For 17 crystals of space group Cmmm, we calculated the formation energy and mean nearest-neighbour distance with PBEsol, using VASP. The results are collected in the table below. Unlike the other columns, the mean atomic mass is simply worked out from the formula.

```
crystal,mean atomic mass (u),formation energy (eV/atom),mean nearest-neighbour distance (Å)
SiCO4,17.3,-1.060,1.630
VFeO4,28.5,-1.918,1.870
TiGe3O8,32.8,-2.104,1.897
Ta2O5,63.1,-2.903,1.936
SrCaZr2O6,40.6,-3.367,2.171
TaFeTe2O2,87.3,-1.044,2.238
Ba2SrPb3O9,75.2,-1.761,2.286
Y2AlGaNi8,62.0,-0.518,2.480
Al6Cu2Ru,43.3,-0.211,2.496
In3Ni2Ag,95.0,-0.134,2.644
HfWSi4,79.1,-0.414,2.663
AlIn3Au2,127.6,-0.266,2.708
Hg3SnS4,106.1,-0.194,2.736
PdPt3,172.9,-0.027,2.753
TiTa3,147.7,0.038,2.815
Al4Sb3As,68.5,0.131,2.882
Li3SbTe4,81.6,-0.515,2.924
```

Al4Sb3As has the highest formation energy in the table, 0.131 eV/atom, and SrCaZr2O6 the lowest, -3.367 eV/atom. As a rule, the mean nearest-neighbour distance tends to be larger where the formation energy is higher.

An example that does not fit is In3Ni2Ag, whose formation energy (-0.134 eV/atom) is higher than that of Li3SbTe4 (-0.515 eV/atom), although its mean nearest-neighbour distance (2.644 Å) is smaller than that of Li3SbTe4 (2.924 Å). For the 7 entries that contain oxygen, the formation energy averages -2.022 eV/atom. The remaining entries average -0.211 eV/atom. With -1.060 eV/atom and -1.044 eV/atom, SiCO4 and TaFeTe2O2 are nearly equal in formation energy, yet the mean nearest-neighbour distance is 1.630 Å for SiCO4 and 2.238 Å for TaFeTe2O2.

Keep in mind that a calculation like this cannot tell whether each of these crystals can be made, and some are known only on paper.